# Calculated change in volume per atom, substitution energy and distance to the site's neighbours for aluminium-doped crystals that contain germanium

The following change in volume per atom, substitution energy and distance to the site's neighbours values were obtained from UPET 0.3.1 calculations with PET-OMAD-S. The set comprised 10 aluminium-doped crystals that contain germanium.

| crystal | crystal structure | defect | change in volume (%) | substitution energy (eV) | mean distance to neighbours (Å) |
|---|---|---|---|---|---|
| SiGe | Cm | Al-doped, cell of 24 atoms | 1.191 | 0.44 | 2.424 |
| TiSiGe | Fdd2 | Al-doped, cell of 36 atoms | 0.529 | 0.35 | 2.735 |
| Si5Ge3 | Cm | Al-doped, cell of 32 atoms | 0.508 | 0.46 | 2.428 |
| Si3Ge3C2 | P3m1 | Al-doped, cell of 32 atoms | 0.453 | -1.13 | 2.103 |
| SiGe7 | R3m | Al-doped, cell of 32 atoms | 0.189 | 0.23 | 2.433 |
| SiGeSn2 | P3m1 | Al-doped, cell of 32 atoms | 0.110 | 0.40 | 2.580 |
| Cu3Ge | P-6m2 | Al-doped, cell of 36 atoms | -0.703 | -0.81 | 2.623 |
| Si3Ge4Sn | R3m | Al-doped, cell of 32 atoms | -1.441 | -0.19 | 2.427 |
| Ga4GeO8 | C2/m | Al-doped, cell of 26 atoms | -1.444 | -2.91 | 1.930 |
| Si2Ge2SnC | Cm | Al-doped, cell of 36 atoms | -1.564 | -0.84 | 2.320 |

The change in volume per atom ranged from -1.564 % for Al-doped Si2Ge2SnC to 1.191 % for Al-doped SiGe. A larger change in volume per atom mostly went together with a higher substitution energy. Against the tendency, Al-doped Si3Ge3C2 shows a larger change in volume per atom than Al-doped Si3Ge4Sn (0.453 % vs. -1.441 %), while its substitution energy is lower (-1.13 eV vs. -0.19 eV). Averaged over the 3 crystals that contain tin, the change in volume per atom was -0.965 %. For the rest it was 0.103 %.

The energies listed were for neutral defects, referenced to the pure elements as the source and sink of atoms.